For each of 11 sheets that contain oxygen, the table gives maximum atomic spin moment and band gap. Values are results of HSE06 calculations carried out with VASP. The input structures were relaxed with PBEsol prior to this work.

| crystal | max. spin moment of an atom (μB) | band gap (eV) |
|---|---|---|
| CrIO | 2.945 | 1.825 |
| Cr3InCl4O4 | 2.919 | 3.651 |
| GaFeCl2O2 | 4.120 | 3.284 |
| GaFeBr2O2 | 4.091 | 2.756 |
| CrBrO | 2.918 | 2.989 |
| NiCl2O8 | 1.757 | 5.508 |
| MgMnH4O4 | 4.594 | 1.899 |
| Cr2SBr2O | 3.052 | 2.390 |
| Cd2FeO6 | 3.181 | 0.000 |
| MnFeP2O6 | 4.538 | 0.000 |
| CrOF | 2.901 | 4.099 |

A similar maximum atomic spin moment does not imply a similar band gap: CrIO and CrOF have maximum atomic spin moments of 2.945 μB and 2.901 μB, but band gaps of 1.825 eV and 4.099 eV. A larger maximum atomic spin moment mostly goes with a smaller band gap in this set. A counterexample is GaFeCl2O2 against CrIO: its maximum atomic spin moment is larger (4.120 μB against 2.945 μB), but its band gap of 3.284 eV is larger than the 1.825 eV of CrIO. One more exception is given by MgMnH4O4 and Cd2FeO6. Although the maximum atomic spin moment of MgMnH4O4 is larger (4.594 μB compared with 3.181 μB), the band gap of MgMnH4O4 is larger (1.899 eV compared with 0.000 eV).